Using SevenNet with SevenNet-0, I calculated the maximum zone-centre phonon frequency without LO shift and mean nearest-neighbour distance of 17 crystals that contain tantalum, and these are the values. I list the mean atomic mass for reference. It comes from the formula, not from the calculations.

| crystal | structure | max. phonon at Γ, no LO shift (cm⁻¹) | mean atomic mass (u) | mean nearest-neighbour distance (Å) |
|---|---|---|---|---|
| TaNbH2O6 | R32 | 1500 | 37 | 1.547 |
| KLiTa2O6 | R32 | 912 | 50 | 2.097 |
| Ta2PdO6 | Cmmm | 837 | 63 | 1.988 |
| TaB2 | P6_3/mmc | 826 | 68 | 1.951 |
| TaAuO4 | P2/c | 797 | 74 | 1.945 |
| TaPb2BiO6 | P4/mmm | 762 | 90 | 2.246 |
| TaRuO4 | Cmmm | 680 | 58 | 2.008 |
| TaNbN2 | P-6m2 | 603 | 75 | 2.233 |
| TaNbN2 | P-6 | 596 | 75 | 2.092 |
| MgTaO3 | cubic perovskite | 586 | 51 | 2.168 |
| TaSbO4 | I-4m2 | 570 | 61 | 2.046 |
| TaV3N4 | Pmm2 | 557 | 49 | 2.107 |
| Y2TaP3O | Immm | 556 | 67 | 2.422 |
| TaCo2N3 | C2/m | 533 | 57 | 1.980 |
| TaNbCo4 | P-6m2 | 300 | 85 | 2.504 |
| TiTaW2 | P4mm | 217 | 149 | 2.745 |
| Ta2W | Fmmm | 133 | 182 | 2.807 |

- At the top of the range in maximum zone-centre phonon frequency without LO shift is TaNbH2O6 with 1500 cm⁻¹, at the bottom Ta2W with 133 cm⁻¹.
- Broadly, the mean nearest-neighbour distance falls as the maximum zone-centre phonon frequency without LO shift rises across the table, though not in every case.
- This does not hold for TaPb2BiO6 and TaCo2N3. With 762 cm⁻¹ against 533 cm⁻¹, TaPb2BiO6 has the higher maximum zone-centre phonon frequency without LO shift, yet its mean nearest-neighbour distance is larger: 2.246 Å against 1.980 Å.
- Split by whether they contain oxygen, the crystals give mean maximum zone-centre phonon frequencies without LO shift of 800 cm⁻¹ (the 9 that do) and 471 cm⁻¹ (the rest).